This table covers 10 crystals of space group P4mm. For each of them it gives the elastic constant C44, Debye temperature, elastic constant C11 and Poisson's ratio. The values come from PET-OMAD-S calculations run in UPET.

| crystal | C44 (GPa) | elastic Debye temperature (K) | C11 (GPa) | Poisson's ratio |
|---|---|---|---|---|
| Hf2Nb2CN3 | 118.8 | 558 | 473.34 | 0.244 |
| Ti2Nb2CN3 | 128.5 | 738 | 468.81 | 0.259 |
| Zr2Nb2CN3 | 108.5 | 637 | 442.40 | 0.253 |
| Al3NiIrRu | 115.4 | 479 | 305.49 | 0.267 |
| TaVSi2As2 | 109.4 | 485 | 258.26 | 0.222 |
| Hf2Si2SeS | 84.0 | 392 | 232.51 | 0.242 |
| Ca2LaPC | 20.8 | 272 | 77.75 | 0.313 |
| Sr2H2BrCl | 25.0 | 278 | 72.92 | 0.261 |
| InCuSn | 3.6 | 96 | 69.65 | 0.459 |
| CsKIBr | 3.8 | 120 | 19.23 | 0.262 |

Crystals with a higher elastic constant C44 mostly have a higher elastic constant C11 as well. Ti2Nb2CN3 does not fit this pattern when set beside Hf2Nb2CN3. Its elastic constant C44 is higher, 128.5 GPa against 118.8 GPa. Its elastic constant C11 is lower, 468.81 GPa against 473.34 GPa. The elastic constant C11 does not follow one direction in the series Ti2Nb2CN3 468.81 GPa, Zr2Nb2CN3 442.40 GPa, Hf2Nb2CN3 473.34 GPa. Only one element is replaced, each time by the next one down its group. The 3 crystals that contain niobium have a mean elastic constant C11 of 461.52 GPa. The others have a mean of 147.97 GPa. Compare Zr2Nb2CN3 with TaVSi2As2. Their elastic constants C44 nearly match, 108.5 GPa against 109.4 GPa. Their elastic constants C11, 442.40 GPa and 258.26 GPa, are clearly apart.